# Calculated volume per atom and elastic constant C44 of crystals of space group P4/mmm

We look at 10 crystals of space group P4/mmm. The table gives their volume per atom and elastic constant C44. The values were calculated in MACE 0.3.16 with MACE-MPA-0.

| crystal | volume per atom (Å³) | C44 (GPa) |
|---|---|---|
| HfTaSi2 | 17.7 | 39.53 |
| Mg3Mn2Ni | 16.2 | 68.16 |
| RbLaPb2O6 | 15.7 | 47.34 |
| Fe3Pd4Pt | 14.5 | 101.80 |
| Sr2TaSnO6 | 13.9 | 55.36 |
| LiLaSn2O6 | 13.5 | 57.26 |
| TiNbSiC | 13.5 | 51.57 |
| AlCo2Ag | 13.2 | 109.91 |
| K3Ta2NbO9 | 13.2 | 89.95 |
| Mn2ZnNi3 | 12.4 | 112.06 |

Crystals with a larger volume per atom mostly have a lower elastic constant C44. The trend fails for Mg3Mn2Ni and TiNbSiC. Their volume per atom values are 16.2 Å³ and 13.5 Å³. Their elastic constant C44 values are 68.16 GPa and 51.57 GPa. The elastic constant C44 of Mg3Mn2Ni is higher, although its volume per atom is larger.

Fe3Pd4Pt and LiLaSn2O6 give a second exception. Fe3Pd4Pt has the larger volume per atom, 14.5 Å³ against 13.5 Å³. Yet its elastic constant C44 is higher, at 101.80 GPa against 57.26 GPa for LiLaSn2O6. HfTaSi2 has the largest volume per atom in the table, 17.7 Å³. The smallest volume per atom belongs to Mn2ZnNi3, with 12.4 Å³.